Computed volume per atom and density for a set of crystals that contain tungsten

The 10 crystals that contain tungsten considered here were each calculated with PET-OMat-S, using UPET 0.3.1, and their volume per atom and density are collected in the table.

```
crystal           volume per atom (Å³)  density (g/cm³)
WGeO5 (I4mm)                      16.7            4.776
WMoO6 (Pmm2)                      14.3            5.445
LuWO4 (Cmmm)                      13.0            9.026
Mn2AlW (Heusler)                  12.9           10.337
WMo3 (P-1)                        15.9           12.327
W4Mo3N7 (P-6m2)                   10.3           12.928
NbW (I4_1/amd)                    17.1           13.449
NbW3C3 (R3m)                      11.7           13.830
Ta3WN4 (P2/m)                     10.7           15.148
TaW (P2/m)                        17.1           17.719
```

The highest density in the table belongs to TaW, with 17.719 g/cm³. At the other end of the range lies WGeO5, with 4.776 g/cm³. For the crystals listed, volume per atom and density appear to be unrelated, at least in any clear way. The density of a crystal is obtained as the mean atomic mass divided by the volume per atom. In units of u and Å³, a factor of 1.6605 converts this to g/cm³. Averaged over the 3 crystals that contain oxygen, the density is 6.416 g/cm³. The remaining crystals average 13.677 g/cm³.